## Formation energy and band gap of crystals that contain aluminium

Below you find the formation energy and band gap of 15 crystals that contain aluminium. None of these values were measured. They were calculated with RPBE in Quantum ESPRESSO 7.5.

```
crystal                formation energy (eV/atom)  band gap (eV)
YAlO3 (R-3c)                                -3.09            5.1
YScAl2O6 (R32)                              -3.02            4.0
ScAlO3 (R-3c)                               -2.98            4.0
MgAl2O4 (spinel)                            -2.79            5.1
Al2SeO2 (I4/mmm)                            -1.63            0.0
LiAlSe2 (I-42d)                             -1.06            3.0
AlBN2 (P3m1)                                -0.77            4.3
YAl2InN4 (P-42m)                            -0.75            1.3
Al2GaInN4 (P-42m)                           -0.58            1.7
Al2Ga3InN6 (P31m)                           -0.53            1.9
Al2InBN4 (P-42m)                            -0.49            1.9
AlGaInN3 (P3m1)                             -0.35            0.7
AlInB2N4 (P3m1)                             -0.17            0.9
AlGaInSb3 (P3m1)                            -0.16            0.0
AlCuRu (half-Heusler)                        0.21            0.0
```

The formation energy is highest for AlCuRu. Its value is 0.21 eV/atom. The formation energy is lowest for YAlO3. Its value is -3.09 eV/atom. A pattern appears when we sort by formation energy. As the formation energy becomes higher, the band gap mostly becomes smaller. Some crystals may break the pattern. The trend has exceptions, and Al2InBN4 and Al2SeO2 are one example. Al2InBN4 has a higher formation energy than Al2SeO2 (-0.49 eV/atom versus -1.63 eV/atom). Still, the band gap of Al2InBN4 is larger (1.9 eV versus 0.0 eV). Let us compare averages. The 5 crystals that contain oxygen have a mean formation energy of -2.70 eV/atom. The rest have a mean formation energy of -0.47 eV/atom.